Basal-plane product of resistivity and mean free path and minimum optical phonon frequency of crystals of the WC type

Calculated basal-plane product of resistivity and mean free path and minimum optical phonon frequency of 11 crystals of the WC type are given below. Method: PBEsol. Program: unnamed code.

```
crystal	basal-plane product of resistivity and mean free path (×10⁻¹⁶ Ω m²)	min. optical phonon at Γ (cm⁻¹)
WC	23.50	591.5
NbN	50.99	524.3
LiPt	7.25	203.9
IrRu	5.09	170.0
YTe	11.92	161.3
CuRu	4.15	127.0
InPd	9.98	120.5
CdPd	9.29	102.2
GaAg	10.54	84.1
InAg	11.22	77.4
AgPt	7.33	63.9
```

WC has the highest minimum optical phonon frequency in the table (591.5 cm⁻¹), AgPt the lowest (63.9 cm⁻¹). Sorting by minimum optical phonon frequency gives no clear pattern in basal-plane product of resistivity and mean free path. Of the crystals listed, 3 contain silver. Their mean minimum optical phonon frequency is 75.1 cm⁻¹, against 250.1 cm⁻¹ for the others.